# Films with (110) faces: density of states near the Fermi level and work function

Listed below are 6 films with (110) faces with their density of states near the Fermi level and work function, as obtained from r2SCAN+SOC calculations in VASP 6.6.1. The geometries are those obtained from an earlier relaxation with PBEsol.

| crystal | crystal structure | film | DOS within 0.2 eV of the Fermi level (states/eV per atom) | work function (eV) |
|---|---|---|---|---|
| LaPtGe(110) | I4_1md | 4.5 Å | 0.48 | 2.96 |
| LiBi(110) | P4/mmm | 16.5 Å | 0.29 | 3.71 |
| RhPb(110) | CsCl type | 7.0 Å | 0.66 | 4.20 |
| CoNi(110) | P4/mmm | 6.9 Å | 0.92 | 4.65 |
| WMo2(110) | – | 9 Å, Mo at the surface | 0.78 | 4.75 |
| ReWMo(110) | – | 9 Å, Re at the surface | 0.84 | 4.95 |

Among the listed crystals, the density of states near the Fermi level of CoNi(110) is highest and that of LiBi(110) is lowest, with 0.92 states/eV per atom and 0.29 states/eV per atom respectively. A tendency is seen for the work function to be larger where the density of states near the Fermi level is higher. One deviation is found for LaPtGe(110) and LiBi(110). The density of states near the Fermi level is 0.48 states/eV per atom for LaPtGe(110) and 0.29 states/eV per atom for LiBi(110), while the work function is 2.96 eV and 3.71 eV, so the work function of LaPtGe(110) is smaller despite its higher density of states near the Fermi level.